For 19 crystals that contain nickel we calculated the Debye temperature, formation energy and maximum zone-centre phonon frequency without LO shift with MACE-MPA-0 in MACE, and the results are gathered in the table below.

```
crystal	structure	elastic Debye temperature (K)	formation energy (eV/atom)	max. phonon at Γ, no LO shift (cm⁻¹)
NiCu2Ir	Pmm2	329.07	0.08	219
Ni2Pd	Immm	390.11	0.04	215
Co6NiRh	Pmm2	468.37	0.02	281
NiPt7	P2/m	241.58	-0.03	203
FeNi7	Fm-3m	494.89	-0.03	284
Ni3CuSn2	P-6m2	233.00	-0.07	230
CoNiSn2	P-3m1	281.73	-0.10	207
MnNi3	Cu3Au type	507.80	-0.13	264
Mg2Ni	I4/mcm	357.22	-0.17	265
CrFeNi3Pt3	P-4m2	366.23	-0.18	239
NiAuSnSb	P3m1	215.74	-0.21	191
Al2NiAg	R-3m	328.40	-0.21	270
Nb2NiIrSi2	R-3m	293.24	-0.22	243
CrAlNi6	P4/mmm	523.04	-0.23	306
FeNiB	Ima2	625.71	-0.25	486
VNiSi	half-Heusler	462.63	-0.33	309
CoNi4Si10	R-3m	483.00	-0.39	345
CoNiSiGe	P2_1/m	451.68	-0.39	359
TiNiSi	half-Heusler	504.71	-0.71	316
```

Looking at the Debye temperature, the values span from 215.74 K for NiAuSnSb to 625.71 K for FeNiB. The Debye temperature and the maximum zone-centre phonon frequency without LO shift broadly move together here, with a higher Debye temperature typically paired with a higher maximum zone-centre phonon frequency without LO shift. One exception to this is MnNi3, which has a higher Debye temperature than CoNiSiGe (507.80 K against 451.68 K), yet its maximum zone-centre phonon frequency without LO shift of 264 cm⁻¹ is lower than the 359 cm⁻¹ of CoNiSiGe. If we separate out the 3 crystals that contain tin, their mean Debye temperature is 243.49 K, against 426.73 K for the remainder of the table.